## Fermi velocity and density of states near the Fermi level for a set of crystals that contain niobium

For 9 crystals that contain niobium, the Fermi velocity and density of states near the Fermi level given here were calculated with MS-PBEl, using VASP 6.6.1.

```json
[
  {"crystal": "NbVN2 (P3m1)", "mean Fermi velocity (×10⁵ m/s)": 2.87, "DOS within 0.2 eV of the Fermi level (states/eV per atom)": 0.427},
  {"crystal": "NbAlN2 (P3m1)", "mean Fermi velocity (×10⁵ m/s)": 3.11, "DOS within 0.2 eV of the Fermi level (states/eV per atom)": 0.448},
  {"crystal": "NbGaN2 (P3m1)", "mean Fermi velocity (×10⁵ m/s)": 3.91, "DOS within 0.2 eV of the Fermi level (states/eV per atom)": 0.396},
  {"crystal": "NbS (I4_1md)", "mean Fermi velocity (×10⁵ m/s)": 4.78, "DOS within 0.2 eV of the Fermi level (states/eV per atom)": 0.540},
  {"crystal": "Nb2GaC (R-3m)", "mean Fermi velocity (×10⁵ m/s)": 4.91, "DOS within 0.2 eV of the Fermi level (states/eV per atom)": 0.437},
  {"crystal": "NbS (NiAs type)", "mean Fermi velocity (×10⁵ m/s)": 5.52, "DOS within 0.2 eV of the Fermi level (states/eV per atom)": 0.654},
  {"crystal": "NbAu2 (P6/mmm)", "mean Fermi velocity (×10⁵ m/s)": 6.65, "DOS within 0.2 eV of the Fermi level (states/eV per atom)": 0.301},
  {"crystal": "NbS (rock salt)", "mean Fermi velocity (×10⁵ m/s)": 7.24, "DOS within 0.2 eV of the Fermi level (states/eV per atom)": 0.898},
  {"crystal": "NbB2 (P6/mmm)", "mean Fermi velocity (×10⁵ m/s)": 8.49, "DOS within 0.2 eV of the Fermi level (states/eV per atom)": 0.334}
]
```

The values of the density of states near the Fermi level and of the Fermi velocity appear largely unrelated in the present selection.